**Data set: crystals that contain selenium and their formation energies**

This exercise uses calculated data for 12 crystals that contain selenium. The table gives formation energies, obtained with PBEsol in VASP. The calculations do not produce the mean atomic mass. That value is fixed by the composition of each crystal.

| crystal | mean atomic mass (u) | formation energy (eV/atom) |
|---|---|---|
| ZrHfSe2O2 (Pmm2) | 77 | -2.22 |
| Mg5HgSe2S4 (P3m1) | 51 | -1.14 |
| Y3AsSe3 (R3m) | 83 | -1.06 |
| Na2Li2TeSe (R3m) | 44 | -0.99 |
| RbNaLi2Se4 (P-3m1) | 55 | -0.72 |
| MgCd2TeSe2 (Cmc2_1) | 89 | -0.70 |
| Zn2Cd2Se3S (Pm) | 78 | -0.61 |
| Cd6TeSe5 (P3m1) | 100 | -0.52 |
| Li4AsP3Se8 (Cm) | 52 | -0.52 |
| CdSnTeSe (P3m1) | 109 | -0.31 |
| OsSe2 (Pnnm) | 116 | -0.23 |
| Cu2HgSiTe3Se (Cm) | 102 | -0.13 |

The highest formation energy in the table belongs to Cu2HgSiTe3Se, at -0.13 eV/atom. The lowest belongs to ZrHfSe2O2, at -2.22 eV/atom. The formation energy and the mean atomic mass go roughly hand in hand here. A higher formation energy generally comes with a higher mean atomic mass. An example against the trend is Li4AsP3Se8 compared with Y3AsSe3. With -0.52 eV/atom against -1.06 eV/atom, Li4AsP3Se8 has the higher formation energy. Its mean atomic mass, however, is lower: 52 u against 83 u.